### Numerical results for films with (001) faces that contain oxygen: surface energy and mean nearest-neighbour distance

Calculations with PET-OMAD-S in UPET 0.3.1 gave the surface energy and mean nearest-neighbour distance of 11 films with (001) faces that contain oxygen, which the table reports.

```
crystal,crystal structure,film,surface energy (J/m²),mean nearest-neighbour distance (Å)
ZrSiO4(001),I4_1/a,5.2 Å,1.0,1.732
TiGe2O6(001),C2,11.6 Å,0.7,1.742
Al2O3(001),C2/m,10.9 Å,1.7,1.767
ZrGeO4(001),I4_1/a,10.7 Å,1.1,1.834
MgTa2O6(001),P4_2/mnm,9.2 Å,2.1,1.887
AlGaO3(001),C2/m,5.5 Å,1.9,1.896
MoO2(001),P4_2/mnm,5.4 Å,1.4,1.897
MoPbO4(001),I4_1/a,15.4 Å,0.3,1.904
ScAlO3(001),Pnma,9.9 Å,1.8,1.916
ZrO2(001),I4_1/amd,5.3 Å,1.2,2.062
CdO(001),rock salt,14.1 Å,0.6,2.340
```

No consistent trend connects the mean nearest-neighbour distance with the surface energy here. The mean nearest-neighbour distance ranges from 1.732 Å for ZrSiO4(001) to 2.340 Å for CdO(001).